Below are bulk modulus and lattice parameter a of 11 crystals with the rock-salt structure, calculated with GFN1-xTB using tblite 0.8.0.

```
crystal  bulk modulus (GPa)   a (Å)
BAs                  160.76  4.5136
TiC                  272.90  4.2797
VC                   214.61  4.1228
AgBr                  54.79  5.8584
SiGe                 109.83  5.2806
AgCl                  63.23  5.5800
InP                   99.48  5.4354
CuCl                  85.02  5.1163
BeSe                 100.02  4.9326
BN                   375.98  3.5224
TiN                  234.50  4.1855
```

The highest bulk modulus belongs to BN (375.98 GPa) and the lowest to AgBr (54.79 GPa). Crystals with a higher bulk modulus mostly have a smaller lattice parameter a. TiC breaks the pattern relative to VC, with a higher bulk modulus (272.90 GPa vs 214.61 GPa) but a larger lattice parameter a (4.2797 Å vs 4.1228 Å).